## Effective hole mass, energy above the bulk and mean nearest-neighbour distance for sheets that contain tellurium

For 7 sheets that contain tellurium we calculated the effective hole mass, energy above the bulk and mean nearest-neighbour distance with PBE+D3(BJ) in VASP. The values are set out in the following table.

```
crystal             form  hole mass (mₑ)  energy above the bulk (J/m²)  mean nearest-neighbour distance (Å)
W2TeSe3     single layer           0.475                          0.59                               2.5690
Sb6Te6Se2S      2 layers           0.326                          0.49                               2.9141
Hf3TeS5     single layer           0.253                          0.37                               2.5622
ZnSnTe2     single layer           0.187                          0.38                               2.7149
In6Te3Se2S  single layer           0.586                          0.50                               2.7238
Bi2TeSe2    single layer           0.388                          0.42                               2.9426
W3TeS5          2 layers           1.469                          0.59                               2.4395
```

Crystals whose energy above the bulk is higher mostly show a larger effective hole mass as well. This does not hold for every pair. W2TeSe3 has the higher energy above the bulk (0.59 J/m² against 0.50 J/m² for In6Te3Se2S), yet its effective hole mass is smaller: 0.475 mₑ against 0.586 mₑ.